**Crystals that contain oxygen: refractive indices at 589 nm with excitons**

Below are calculated refractive indices at 589 nm with excitons for 11 crystals that contain oxygen. The values come from G0W0+BSE calculations run in VASP. The crystal structures had been relaxed beforehand with r2SCAN. No calculation is involved in the mean atomic mass. It is fixed by the formula.

| crystal | structure | mean atomic mass (u) | refractive index at 589 nm, with excitons |
|---|---|---|---|
| MgAlGaO4 | Imma | 26.4 | 1.81 |
| K2TaNbO6 | Cm | 44.8 | 2.35 |
| MgZnO2 | P4/nmm | 30.4 | 1.91 |
| Si3GeO8 | Pmmm | 23.7 | 1.78 |
| MgGa2O4 | spinel | 32.5 | 1.90 |
| Ca2TaAlO6 | Fm-3m | 38.4 | 2.02 |
| Ga2O3 | R-3c | 37.5 | 2.09 |
| BaSrZr2O6 | I-42m | 50.3 | 2.19 |
| Al2O3 | C2/m | 20.4 | 1.70 |
| MgO | zinc blende | 20.2 | 1.74 |
| BaCaZr2O6 | P4/mmm | 45.6 | 2.09 |

Of all entries, the refractive index at 589 nm with excitons is highest for K2TaNbO6, at 2.35, and lowest for Al2O3, at 1.70. A higher mean atomic mass mostly goes with a higher refractive index at 589 nm with excitons. Compare MgGa2O4 and MgZnO2: mean atomic mass 32.5 u and 30.4 u, refractive index at 589 nm with excitons 1.90 and 1.91. Despite the higher mean atomic mass, MgGa2O4 has the lower refractive index at 589 nm with excitons.